## Crystals that contain cobalt: maximum zone-centre phonon frequency without LO shift and density

Calculations with PET-OMat-S in UPET 0.3.1 gave the maximum zone-centre phonon frequency without LO shift and density of 13 crystals that contain cobalt shown in the table.

```
crystal      structure  max. phonon at Γ, no LO shift (cm⁻¹)  density (g/cm³)
KCoO4           I4_1/a                                 854.7             2.68
CaCr4CoO8        F-43m                                 686.0             4.44
Ti3CoSi3Ge          Pm                                 446.6             5.15
Co3PtSi2Ge2         Pm                                 397.0             8.86
CoAuSi2         Pmc2_1                                 371.8             9.10
TiNbCo4           Pmma                                 357.9             8.38
Al2CoCu         P4/mmm                                 354.3             5.89
Fe4Co3Pt        P4/mmm                                 281.4            10.13
Fe2CoNi3Pt2       Pmm2                                 254.9            12.35
Fe4CoNi2Pt        P4mm                                 247.2            10.15
NbCoNiRu          Pmmm                                 245.6             9.81
Co2RhRu2           R3m                                 242.7            10.99
Fe2CoPt5        I4/mmm                                 219.3            16.59
```

Density and maximum zone-centre phonon frequency without LO shift tend to move in opposite directions across the table. One exception: density is 8.86 g/cm³ for Co3PtSi2Ge2 and 5.89 g/cm³ for Al2CoCu, while maximum zone-centre phonon frequency without LO shift is 397.0 cm⁻¹ for Co3PtSi2Ge2 and 354.3 cm⁻¹ for Al2CoCu, so the maximum zone-centre phonon frequency without LO shift of Co3PtSi2Ge2 is higher despite its higher density. For the 4 entries that contain iron, the mean density is 12.30 g/cm³. It is 7.26 g/cm³ for all other entries.